For 10 crystals of space group R-3c that contain oxygen, the effective electron mass and minimum direct gap were obtained from mBJ calculations carried out in VASP, and the results are compiled below. Prior to these calculations, all structures were relaxed with r2SCAN. Unlike the other quantities, the mean atomic mass is fixed by the chemical formula and requires no calculation.

| crystal | electron mass (mₑ) | minimum direct gap (eV) | mean atomic mass (u) |
|---|---|---|---|
| LiBiO3 | 0.7 | 1.6 | 52.8 |
| AgNO3 | 4.2 | 2.5 | 34.0 |
| LiNbO3 | 0.7 | 3.4 | 29.6 |
| MgGeO3 | 0.4 | 4.5 | 29.0 |
| LiTaO3 | 0.8 | 4.8 | 47.2 |
| InBO3 | 0.5 | 5.4 | 34.7 |
| MgSiO3 | 0.5 | 6.2 | 20.1 |
| GaBO3 | 0.6 | 6.4 | 25.7 |
| ZnCO3 | 0.9 | 6.7 | 25.1 |
| Al2O3 | 0.4 | 8.0 | 20.4 |

A higher mean atomic mass is generally accompanied by a smaller minimum direct gap, although the trend is not strict. One counterexample is found in LiTaO3, whose mean atomic mass is higher than that of AgNO3 (47.2 u against 34.0 u) while its minimum direct gap is larger (4.8 eV against 2.5 eV). A further exception was found for InBO3 and LiNbO3. The higher mean atomic mass was obtained for InBO3 (34.7 u against 29.6 u), yet its minimum direct gap (5.4 eV) is larger than that of LiNbO3 (3.4 eV). When the crystals are divided according to whether they contain lithium, mean minimum direct gaps of 3.3 eV (for the 3 that do) and 5.7 eV (for the others) are obtained. The upper end of the minimum direct gap range is occupied by Al2O3 (8.0 eV) and the lower end by LiBiO3 (1.6 eV).